Computed shear modulus, elastic constant C13 and elastic constant C33 for crystals of space group P4/nmm

The 8 crystals of space group P4/nmm in the table below were treated with SevenNet-0 in SevenNet 0.13.0, and their calculated shear modulus, elastic constant C13 and elastic constant C33 are listed.

| crystal | shear modulus (GPa) | C13 (GPa) | C33 (GPa) |
|---|---|---|---|
| LiLaSb2 | 21.6 | 33.18 | 53.18 |
| ThSbS | 27.6 | 51.67 | 135.06 |
| Na2Ag2TeSe | 10.0 | 22.44 | 46.40 |
| WO3 | 92.1 | 104.69 | 248.48 |
| MoO3 | 55.4 | 50.32 | 51.76 |
| ThSbTe | 20.4 | 47.79 | 98.42 |
| ThSbSe | 22.1 | 47.45 | 107.24 |
| CoPdGe | 31.4 | 141.73 | 305.04 |

- Values of the shear modulus range from 10.0 GPa for Na2Ag2TeSe to 92.1 GPa for WO3.
- The shear modulus and the elastic constant C13 broadly increase together across the table.
- LiLaSb2 and ThSbTe depart from this pattern: with 21.6 GPa against 20.4 GPa, LiLaSb2 has the higher shear modulus, yet its elastic constant C13 of 33.18 GPa is lower than the 47.79 GPa found for ThSbTe.
- In the series ThSbS 27.6 GPa, ThSbSe 22.1 GPa, ThSbTe 20.4 GPa, in which a single element is replaced by the next one down its group, the shear modulus decreases at each step.